The values in the table are not measured but calculated: electronic permittivity and static permittivity for 10 crystals of space group Pnma, obtained with PBE in VASP. No calculation is needed for the mean atomic mass, which is determined by the formula alone.

| crystal | electronic relative permittivity | mean atomic mass (u) | static relative permittivity |
|---|---|---|---|
| SrF2 | 2.368 | 42 | 11 |
| Li2HIO | 2.765 | 32 | 5 |
| ZrO2 | 3.219 | 41 | 8 |
| GeO2 | 3.499 | 35 | 11 |
| SrH2 | 4.090 | 30 | 11 |
| YAlO3 | 4.113 | 33 | 18 |
| TiO2 | 4.351 | 27 | 15 |
| ScAlO3 | 4.448 | 24 | 20 |
| BiSeCl | 6.113 | 108 | 21 |
| Mg3PN | 8.867 | 24 | 28 |

If we order the crystals by static permittivity, the electronic permittivity mostly increases along the list as well. Not every pair follows this. Although SrF2 has a higher static permittivity than ZrO2 (11 against 8), its electronic permittivity is lower (2.368 against 3.219). Of the crystals in the table, Mg3PN has the highest electronic permittivity, 8.867, and SrF2 the lowest, 2.368.